The table lists the density and volume per atom of 9 crystals of two elements, calculated with rev-vdW-DF2 in VASP 6.6.1. The column for mean atomic mass was derived from the chemical formula, not calculated.

<table>
<tr><th>crystal</th><th>structure</th><th>density (g/cm³)</th><th>mean atomic mass (u)</th><th>volume per atom (Å³)</th></tr>
<tr><td>In2Au</td><td>antifluorite</td><td>9.630</td><td>142</td><td>24.5</td></tr>
<tr><td>MoTe2</td><td>P2_1/m</td><td>7.619</td><td>117</td><td>25.5</td></tr>
<tr><td>HgS</td><td>P3_221</td><td>7.995</td><td>116</td><td>24.2</td></tr>
<tr><td>SbAs</td><td>R3m</td><td>6.245</td><td>98</td><td>26.1</td></tr>
<tr><td>GdS</td><td>rock salt</td><td>7.348</td><td>95</td><td>21.4</td></tr>
<tr><td>TaS2</td><td>CdI2 type</td><td>7.098</td><td>82</td><td>19.1</td></tr>
<tr><td>GaS</td><td>P6_3/mmc</td><td>3.868</td><td>51</td><td>21.9</td></tr>
<tr><td>SnO2</td><td>rutile</td><td>6.733</td><td>50</td><td>12.4</td></tr>
<tr><td>GaF</td><td>zinc blende</td><td>3.321</td><td>44</td><td>22.2</td></tr>
</table>

As a tendency, the mean atomic mass was higher for crystals with a higher density. One exception was TaS2: its density was higher than that of SbAs (7.098 g/cm³ against 6.245 g/cm³), yet its mean atomic mass was lower (82 u against 98 u). The lower density of SbAs compared with TaS2, despite its heavier atoms, came from its larger volume per atom: 26.1 Å³ against 19.1 Å³. In2Au had the highest density in the table (9.630 g/cm³), and GaF had the lowest density (3.321 g/cm³).